The table below covers 8 crystals that contain indium. Its columns give the minimum direct gaps. None of these values was measured. They come from revPBE+D3(BJ) calculations in Quantum ESPRESSO. The structures used here come from an earlier relaxation with PBE. No calculation is behind the mean atomic mass. You can read it off the formula.

| crystal | minimum direct gap (eV) | mean atomic mass (u) |
|---|---|---|
| CaIn2Si2O8 (P-3c1) | 2.88 | 34.9 |
| AlGa2In2N5 (C222_1) | 0.72 | 46.6 |
| GaInP2 (P-4m2) | 0.90 | 61.6 |
| AlInCdO4 (R3m) | 1.17 | 45.5 |
| In2O3 (R-3c) | 1.15 | 55.5 |
| Al3InP4 (Amm2) | 1.59 | 40.0 |
| AlInO3 (R-3c) | 2.06 | 38.0 |
| LiInTe2 (I-42d) | 1.48 | 94.2 |

Crystals with a higher mean atomic mass tend to have a smaller minimum direct gap. The tendency does not always hold. For LiInTe2 the mean atomic mass is 94.2 u, for AlGa2In2N5 it is 46.6 u. The minimum direct gap of LiInTe2 is 1.48 eV, which is larger than the 0.72 eV of AlGa2In2N5. CaIn2Si2O8 has the largest minimum direct gap in the table, at 2.88 eV. AlGa2In2N5 has the smallest minimum direct gap, at 0.72 eV.